Calculated elastic constant C11 and shear modulus for crystals that contain germanium

Below are the elastic constant C11 and shear modulus of 16 crystals that contain germanium. Each value comes from a MACE-MPA-0 calculation carried out in MACE.

```
crystal             structure  C11 (GPa)  shear modulus (GPa)
GeSnTeSe                  R3m      64.09                13.57
Ge11Sn                   P3m1     123.22                36.50
Si7Ge                   P-43m     124.45                47.52
ZrTiGe                 I4/mmm     148.06                56.99
Sc2Al4FeGe2            I4/mmm     180.40                55.96
TiNiGe                  P-62m     226.87                75.37
Si5GeSnC5                P3m1     237.54                74.75
LaNbGe2O8               I-4m2     247.26                53.69
SrGe2PbO6               Fm-3m     252.49               100.95
Sr2TiGeO6               Fm-3m     295.56               111.44
TaWSi2Ge2              P4/mmm     308.45               115.66
GeSiO3       cubic perovskite     323.10               114.59
HfAl2GeO6              P4/mmm     330.77               104.18
SiGeO4                  I-4m2     355.34               106.05
Si4GeC5                   I-4     370.38               150.31
CoIrGe               P6_3/mmc     378.23                74.50
```

The shear modulus ranges from 13.57 GPa for GeSnTeSe up to 150.31 GPa for Si4GeC5. The shear modulus and the elastic constant C11 largely go together: a higher shear modulus usually comes with a higher elastic constant C11. Not every pair fits, however. Compared with CoIrGe, Sr2TiGeO6 has the higher shear modulus, 111.44 GPa against 74.50 GPa, and still its elastic constant C11 of 295.56 GPa is lower than the 378.23 GPa of CoIrGe. TaWSi2Ge2 and SiGeO4 likewise break the trend: TaWSi2Ge2 has the higher shear modulus (115.66 GPa against 106.05 GPa), yet its elastic constant C11 of 308.45 GPa is lower than the 355.34 GPa found for SiGeO4.